Films with (010) faces: calculated surface energy, ionisation energy and band gap

Using PBEsol in GPAW, we calculated the surface energy, ionisation energy and band gap of 9 films with (010) faces, which the table below summarizes.

```
crystal           crystal structure    film  surface energy (J/m²)  ionisation energy (eV)  band gap (eV)
YTaO4(010)                     P2/c  16.3 Å                  0.748                   7.634            4.1
AuBiO3(010)                    Ama2  13.2 Å                  0.562                   5.439            0.8
Cd5Te4Se(010)                   R3m   4.5 Å                  0.236                   5.426            1.9
AlGa2As3(010)                    Cm  18.1 Å                  0.777                   5.046            0.8
CoAs2(010)                   P2_1/c   5.8 Å                  1.425                   4.927            0.2
Ge3SnTe2Se2(010)                 Cm   8.2 Å                  0.304                   4.649            0.6
Ga5SbAs4(010)                  Imm2  10.2 Å                  0.664                   4.615            0.3
SnPb5Se6(010)                  C2/m  12.9 Å                  0.374                   4.372            0.5
Mg3ZnO4(010)                   C2/m   4.5 Å                  2.225                   4.318            0.7
```

The band gap is largest for YTaO4(010) (4.1 eV) and smallest for CoAs2(010) (0.2 eV). The ionisation energy mostly increases together with the band gap.

The trend does not hold for Mg3ZnO4(010) and CoAs2(010). Although the band gap of Mg3ZnO4(010) is larger (0.7 eV compared with 0.2 eV), its ionisation energy is lower, at 4.318 eV against 4.927 eV. Separating the 3 crystals that contain oxygen from the rest gives a mean band gap of 1.9 eV for this group and 0.7 eV for the remainder.